# Calculated Debye temperature and elastic constant C44 of crystals that contain selenium

The table lists the Debye temperature and elastic constant C44 of 19 crystals that contain selenium. All values were calculated with PET-OMat-S in UPET 0.3.1.

```
crystal             elastic Debye temperature (K)  C44 (GPa)
Mg3ZnSe4 (Pm-3m)                              351         39
CdSnSeO2 (P4/mmm)                             325         19
Zn3SeS2 (I-4m2)                               319         42
MnZnSeS (R3m)                                 270         22
Ga2FeSe4 (I-42m)                              233         26
ZnIn3Se3S (Pm-3m)                             221         22
ScTlSe2 (R-3m)                                216         25
Cu3AsSe4 (P-43m)                              209         21
Mg5Hg3Se4S4 (R3m)                             208         14
Mg2Hg2SeS3 (P3m1)                             208         15
Sn8Te4SeS3 (R-3m)                             207         38
GaAgSe2 (P-4m2)                               206         24
In2AgAsSe2 (I-4m2)                            194         23
Mg3Ag2Se4 (P-43m)                             187         14
MgCuSe2 (R3m)                                 180          6
Cd6TeSe5 (P3m1)                               178         13
HfCoCu2Se4 (I-42m)                            176         17
Cs6ZnSe4 (P6_3mc)                             127          8
Na3SbSe4 (I-43m)                               96          1
```

There is a clear tendency here. Where the elastic constant C44 is higher, the Debye temperature is usually higher too. Sn8Te4SeS3 and CdSnSeO2 are an exception. Sn8Te4SeS3 has a higher elastic constant C44 than CdSnSeO2 (38 GPa and 19 GPa), but a lower Debye temperature (207 K and 325 K). GaAgSe2 and Cu3AsSe4 are another exception. GaAgSe2 has the higher elastic constant C44 (24 GPa against 21 GPa), yet its Debye temperature is lower than that of Cu3AsSe4: 206 K against 209 K. By elastic constant C44, Zn3SeS2 comes out on top with 42 GPa and Na3SbSe4 at the bottom with 1 GPa.